A data brief on crystals that contain iodine: effective electron mass, band gap and effective hole mass

We calculated the effective electron mass, band gap and effective hole mass of 7 crystals that contain iodine with r2SCAN+D3(BJ), using GPAW. The results are summarized in the table. All geometries had been relaxed with PBE+D3(BJ) prior to the calculations reported here. The mean atomic mass in the table follows from the chemical formula alone.

```
crystal          mean atomic mass (u)  electron mass (mₑ)  band gap (eV)  hole mass (mₑ)
Be4I5Br3 (P1)                    75.9                 0.8           4.70           2.706
Na3HI2 (P4/mmm)                  54.0                 0.7           4.29           1.392
Cs3HI2 (P4/mmm)                 108.9                 0.8           3.36           2.320
SbAsI3Cl3 (P3)                   85.5                 1.2           2.67           1.477
GaSbI3Cl3 (P3)                   84.8                 0.8           2.01           1.107
BiIO (P4/nmm)                   117.3                 0.3           1.97           0.641
CdHgI4 (P-4m2)                  136.8                 0.3           1.90           0.603
```

The effective hole mass is largest for Be4I5Br3 and smallest for CdHgI4, with values of 2.706 mₑ and 0.603 mₑ. In most cases, a crystal whose band gap is larger also has a larger effective hole mass. Compare Na3HI2 with Cs3HI2: the band gap is 4.29 eV for Na3HI2 and 3.36 eV for Cs3HI2, so Na3HI2 has the larger band gap. Its effective hole mass, however, is smaller, 1.392 mₑ against 2.320 mₑ.